Below are the transverse speed of sound, Poisson's ratio and lattice parameter a of 9 crystals with the fluorite structure, all calculated with PET-OMat-S using UPET.

```
crystal  transverse speed of sound (km/s)  Poisson's ratio   a (Å)
LuH2                                 2.50           0.2294  5.0148
LaH2                                 2.46           0.2823  5.6525
ZrO2                                 4.14           0.3068  5.1176
VH2                                  4.00           0.3086  4.2133
NbH2                                 3.37           0.3293  4.5793
CoGe2                                2.44           0.3451  5.6536
NiGe2                                1.83           0.3956  5.7261
NiCu2                                1.65           0.4180  5.4626
RuGe2                                1.65           0.4186  5.9417
```

Averaged over the 3 crystals that contain germanium, the transverse speed of sound is 1.97 km/s. For the rest it is 3.02 km/s. Crystals with a higher transverse speed of sound mostly have a smaller lattice parameter a. ZrO2 does not follow this: its transverse speed of sound is higher than that of NbH2 (4.14 km/s against 3.37 km/s), yet its lattice parameter a is larger (5.1176 Å against 4.5793 Å).